We calculated the change in volume per atom, maximum gap near the Fermi level and distance to the site's neighbours of 19 point defects in crystals that contain arsenic with PBEsol, using GPAW 26.7.0, and collect the values below.

```
crystal,crystal structure,defect,change in volume (%),max. gap near the Fermi level (eV),mean distance to neighbours (Å)
Al2GaAs3,Imm2,"Te-doped, cell of 30 atoms",1.602,1.315,2.6995
Al2AsP,P-4m2,"S-doped, cell of 32 atoms",-1.249,1.027,2.4380
AlAs,wurtzite,"Sb-doped, cell of 48 atoms",1.003,1.558,2.6100
Al2Ga5As7,R3m,"Ge-doped, cell of 42 atoms",0.851,0.270,2.4977
GaAs,wurtzite,"Be-doped, cell of 36 atoms",-1.744,0.530,2.2761
Sr3Ge2As4,P2_1/c,"S-doped, cell of 36 atoms",-0.769,0.585,2.4748
AlInAsP,Pmm2,12.5% Pb,1.353,0.472,2.7172
Ga5BAs6,P3m1,"Be-doped, cell of 48 atoms",0.488,0.223,2.1957
Al4As3P,Pmm2,"Sn-doped, cell of 32 atoms",1.669,0.760,2.6032
Al3As2P,P3m1,16.7% Sn,4.632,0.653,2.6711
CaMgAsI,Pmm2,"Ge-doped, cell of 32 atoms",0.045,0.515,2.7133
Ga4InAs5,I-4,25% Be,-6.083,0.902,2.2523
Li7VAs4,C2/c,"Te-doped, cell of 24 atoms",3.202,0.693,2.7413
Ga3SbAs2,Cm,16.7% Be,-5.044,0.410,2.3271
Ga3AlAs4,Pmm2,"Si-doped, cell of 32 atoms",0.185,0.678,2.4051
AlGa2As3,P3m1,"Te-doped, cell of 24 atoms",3.015,0.493,2.7050
Al2Ga2SbAs3,P-4m2,"Ge-doped, cell of 32 atoms",-1.291,0.554,2.4843
GaAlAs2,I-4m2,"Ge-doped, cell of 32 atoms",0.230,0.549,2.4519
B6AsP5,Cm,"S-doped, cell of 24 atoms",-0.244,0.898,1.9921
```

Sorting the crystals by maximum gap near the Fermi level gives no recognizable pattern in the change in volume per atom. The maximum gap near the Fermi level spans from 0.223 eV for Be-doped Ga5BAs6 to 1.558 eV for Sb-doped AlAs.